### Crystals of two elements and their calculated volume per atom, heat capacity at 300 K, transverse speed of sound and elastic constant C11

The table below gives the volume per atom, heat capacity at 300 K, transverse speed of sound and elastic constant C11 of 7 crystals of two elements. I calculated all values with PET-OMAD-S in UPET 0.3.1.

```
crystal              volume per atom (Å³)  isobaric heat capacity at 300 K (J/(K·mol of atoms))  transverse speed of sound (km/s)  C11 (GPa)
LaAl2 (cubic Laves)                21.551                                                  24.0                              2.53     122.19
InNi (CsCl type)                   14.916                                                  25.3                              2.00     150.90
Si7Ge (P3m1)                       20.310                                                  20.5                              4.19     150.91
ZrAl3 (Cu3Au type)                 16.880                                                  23.1                              3.71     154.49
BeS (wurtzite)                     14.199                                                  18.2                              5.15     183.13
AlPd (P2_13)                       14.244                                                  23.3                              2.92     247.63
GaMo3 (Pm-3n)                      14.801                                                  23.3                              3.49     444.12
```

As a tendency, the heat capacity at 300 K and the transverse speed of sound run in opposite directions: the crystals whose heat capacity at 300 K is higher mostly have a transverse speed of sound that is lower.